# Data for crystals of three elements: calculated bulk modulus and formation energy

We calculated the bulk modulus and formation energy of 9 crystals of three elements with revPBE+D3(BJ). The calculations were run in CP2K 2026.2, and the results are collected in the table below.

| crystal | structure | bulk modulus (GPa) | formation energy (eV/atom) |
|---|---|---|---|
| CuAuSb2 | P-3m1 | 103.25 | 0.03 |
| AgTeSe2 | I4/mmm | 76.09 | -0.03 |
| Al3As2P | P3m1 | 81.85 | -0.44 |
| Al2AsP | R3m | 84.39 | -0.45 |
| Cd5TeSe4 | I-4m2 | 48.35 | -0.46 |
| TlPbBr3 | cubic perovskite | 22.94 | -1.08 |
| KPbBr3 | cubic perovskite | 21.10 | -1.42 |
| RbPbBr3 | cubic perovskite | 20.60 | -1.48 |
| CsPbBr3 | cubic perovskite | 20.09 | -1.54 |

Broadly, the formation energy follows the bulk modulus: a higher bulk modulus mostly goes with a higher formation energy. Compare Al2AsP with AgTeSe2: the bulk modulus of Al2AsP is higher (84.39 GPa against 76.09 GPa), while its formation energy is lower (-0.45 eV/atom against -0.03 eV/atom). This runs against the tendency. Averaged over the 4 crystals that contain lead, the bulk modulus is 21.18 GPa, compared with 78.79 GPa for the rest.